Computed band gaps of crystals of space group I-4 that contain nitrogen

Using Quantum ESPRESSO and PBEsol, the band gaps were calculated for 6 crystals of space group I-4 that contain nitrogen. The results are tabulated below. Unlike the other columns, the mean atomic mass is obtained from the formula rather than from the calculations.

```
crystal    band gap (eV)  mean atomic mass (u)
In4As2PN             0.0                  81.8
TlGe2AsN4            0.0                  60.1
Ga4As2PN             0.4                  59.2
Al4As2PN             0.8                  37.8
ScGaB2N4             2.3                  24.0
Li3AgH8N4            1.8                  12.0
```

The band gaps and mean atomic masses broadly run against each other: where the band gap is larger, the mean atomic mass is mostly lower. ScGaB2N4 and Li3AgH8N4 run counter to this tendency. ScGaB2N4 has the larger band gap of the two, 2.3 eV against 1.8 eV, but a higher mean atomic mass, 24.0 u against 12.0 u. The band gap falls monotonically along Al4As2PN 0.8 eV, Ga4As2PN 0.4 eV, In4As2PN 0.0 eV, in which only one element changes down the group. For the 3 entries that contain phosphorus, the band gap averages 0.4 eV. The corresponding mean for the other entries is 1.4 eV.